### Calculated defect formation energy, maximum shift of a host atom and density of states near the Fermi level of point defects in crystals that contain nickel

The 13 point defects in crystals that contain nickel in the table below were treated with PBEsol in the unnamed code, and their calculated defect formation energy, maximum shift of a host atom and density of states near the Fermi level are listed.

| crystal | crystal structure | defect | defect formation energy (eV) | max. shift of a host atom (Å) | DOS within 0.4 eV of the Fermi level (states/eV per atom) |
|---|---|---|---|---|---|
| CaAl2Ni3 | P6/mmm | Ca vacancy, cell of 35 atoms | 2.454 | 1.267 | 0.494 |
| SrNi2Ge | P6_3/mmc | Sr interstitial, cell of 33 atoms | 2.720 | 0.450 | 0.647 |
| ThNi2 | cubic Laves | B interstitial, cell of 25 atoms | 0.522 | 0.386 | 0.920 |
| LaNi5 | P6/mmm | La vacancy, cell of 35 atoms | 4.881 | 0.326 | 1.216 |
| NiSbSe | P2_13 | Se-on-Ni antisite, cell of 24 atoms | 1.879 | 0.243 | 0.443 |
| NiPdGe | Pmn2_1 | Ge-on-Pd antisite (site 1 of 2), cell of 24 atoms | 1.724 | 0.208 | 0.434 |
| VNi2 | Immm | V vacancy, cell of 26 atoms | 2.086 | 0.200 | 0.980 |
| In2Ni6BiSb | Pmm2 | Ni vacancy (next to 2 Bi, 3 In, 5 Ni and 1 Sb), cell of 29 atoms | 0.573 | 0.151 | 0.613 |
| Fe2Ni3Pt3 | Pmm2 | Pt-on-Fe antisite (site 2 of 2), cell of 32 atoms | 0.503 | 0.109 | 0.947 |
| NiSb2 | Pnnm | Ni vacancy, cell of 23 atoms | 1.560 | 0.086 | 0.453 |
| Ni2Pt | Immm | Pt-on-Ni antisite, cell of 27 atoms | 0.101 | 0.081 | 1.405 |
| NiTe | NiAs type | Ni vacancy, +0.5% biaxial strain in the (0001) plane, cell of 31 atoms | -0.332 | 0.047 | 0.617 |
| MnZnNi6 | P4/mmm | Ni-on-Mn antisite, cell of 32 atoms | 0.469 | 0.019 | 1.193 |

Broadly speaking, the maximum shift of a host atom follows the defect formation energy: where one is higher, the other is usually larger. The comparison of the V vacancy in VNi2 with the B interstitial in ThNi2 runs counter to this trend. Although the V vacancy in VNi2 has the higher defect formation energy of the two (2.086 eV against 0.522 eV), its maximum shift of a host atom is smaller (0.200 Å against 0.386 Å). The highest defect formation energy in the table is that of the La vacancy in LaNi5 (4.881 eV), and the lowest is that of the Ni vacancy in NiTe (-0.332 eV). Defect energies refer to neutral defects and to atoms exchanged with the pure elements.